# How crystals of space group P2_1/m that contain nitrogen compare in lattice parameter b and lattice parameter c

Each of the 8 crystals of space group P2_1/m that contain nitrogen in this table has its lattice parameter b and lattice parameter c from a PET-OMat-S calculation run in UPET 0.3.1.

```
crystal,b (Å),c (Å)
Sc3BN4,3.002,11.01
Nb4CN,3.148,10.90
Sc3InN4,3.238,10.70
Sc3GaN4,3.155,10.43
Sc3AlN4,3.123,10.35
Hf2GeN4,3.383,8.67
YSc2N3,3.290,8.05
Sc2InN3,3.254,7.93
```

No other crystal in the table reaches the lattice parameter b of Hf2GeN4, 3.383 Å, and none falls below that of Sc3BN4, 3.002 Å. Crystals with a larger lattice parameter c tend to have a smaller lattice parameter b.

The rule does not hold for every pair. Sc3InN4 has a larger lattice parameter c than Sc3AlN4 (10.70 Å against 10.35 Å), yet a larger lattice parameter b (3.238 Å against 3.123 Å). Replacing one element, step by step, by the one below it in the same group raises the lattice parameter b throughout: Sc3BN4 3.002 Å, Sc3AlN4 3.123 Å, Sc3GaN4 3.155 Å, Sc3InN4 3.238 Å.